### Crystals of space group Fmm2 that contain sulfur: computed lattice parameter b and volume per atom

We calculated the lattice parameter b and volume per atom of 9 crystals of space group Fmm2 that contain sulfur. The method was r2SCAN, and the program was GPAW. The results are in the table.

| crystal | b (Å) | volume per atom (Å³) |
|---|---|---|
| Ga4TeSeS2 | 10.904 | 24.52 |
| ZnAg2GeSe2S2 | 7.863 | 23.09 |
| Na2HgSnTe2S2 | 8.989 | 32.48 |
| Li2ZnGeSe2S2 | 7.748 | 21.37 |
| ZnAu2GeSe2S2 | 7.991 | 22.90 |
| Cu2HgSnSe2S2 | 8.116 | 23.08 |
| ZnCu2GeSe2S2 | 7.728 | 20.14 |
| FeCu2SnS4 | 7.709 | 19.77 |
| Cs4Ge3S3 | 10.385 | 36.87 |

Lattice parameter b and volume per atom tended to rise together. A larger lattice parameter b usually came with a larger volume per atom. An exception appeared with Ga4TeSeS2. Its lattice parameter b of 10.904 Å exceeded the 8.989 Å of Na2HgSnTe2S2. Its volume per atom of 24.52 Å³ was nonetheless smaller than that of Na2HgSnTe2S2, which was 32.48 Å³. The mean volume per atom was 22.52 Å³ for the 6 crystals that contain selenium. It was 29.71 Å³ for all other crystals.